### Calculated band gaps across crystals of space group R3m

Below are calculated band gaps for 7 crystals of space group R3m. The calculations used WC and ran in FLEUR. A separate method, PBEsol, was used earlier to relax the crystal structures. One column needs no calculation. The mean atomic mass comes straight from the formula.

| crystal | mean atomic mass (u) | band gap (eV) |
|---|---|---|
| WMoC | 97.27 | 0.00 |
| WMoSi | 102.62 | 0.00 |
| CsGeI3 | 117.25 | 0.43 |
| CsGeBr3 | 89.05 | 0.49 |
| AlInAsP | 61.92 | 0.71 |
| CsGeCl3 | 62.38 | 1.23 |
| KNbO3 | 36.00 | 2.14 |

The series CsGeCl3 1.23 eV, CsGeBr3 0.49 eV, CsGeI3 0.43 eV swaps one element for the next one down its group. The band gap decreases at each step. Sort the crystals by mean atomic mass, and the band gap mostly falls as you go. The tendency does not hold for CsGeI3 and WMoC. With 117.25 u against 97.27 u, CsGeI3 has the higher mean atomic mass, but with 0.43 eV against 0.00 eV, its band gap is larger.